Crystals with the fluorite structure that contain silicon: minimum optical phonon frequency, lattice parameter a and formation energy

Each row of the table belongs to one of 7 crystals with the fluorite structure that contain silicon and shows its minimum optical phonon frequency, lattice parameter a and formation energy, as the unnamed code calculates them with PBEsol.

\begin{tabular}{lrrr}
\hline
crystal & min. optical phonon at Γ (cm⁻¹) & a (Å) & formation energy (eV/atom) \\
\hline
CoSi2 & 340.0 & 5.3121 & -0.5816 \\
NiSi2 & 310.3 & 5.3890 & -0.4518 \\
PdSi2 & 249.2 & 5.7521 & -0.2861 \\
CrSi2 & 251.9 & 5.5962 & 0.1469 \\
TiSi2 & 186.0 & 5.8750 & 0.0909 \\
RuSi2 & 263.4 & 5.6274 & -0.2997 \\
PtSi2 & 254.6 & 5.7576 & -0.5043 \\
\hline
\end{tabular}

The lowest formation energy belongs to CoSi2 (−0.5816 eV/atom), the highest formation energy to CrSi2 (0.1469 eV/atom). Crystals with a higher formation energy mostly have a lower minimum optical phonon frequency. Compare NiSi2 with PtSi2: the formation energy is −0.4518 eV/atom for NiSi2 and −0.5043 eV/atom for PtSi2, while the minimum optical phonon frequency is 310.3 cm⁻¹ and 254.6 cm⁻¹. So the crystal with the higher formation energy here has the higher minimum optical phonon frequency. When one element moves down its group and the rest stays the same, the formation energy changes direction along the way: NiSi2 −0.4518 eV/atom, PdSi2 −0.2861 eV/atom, PtSi2 −0.5043 eV/atom.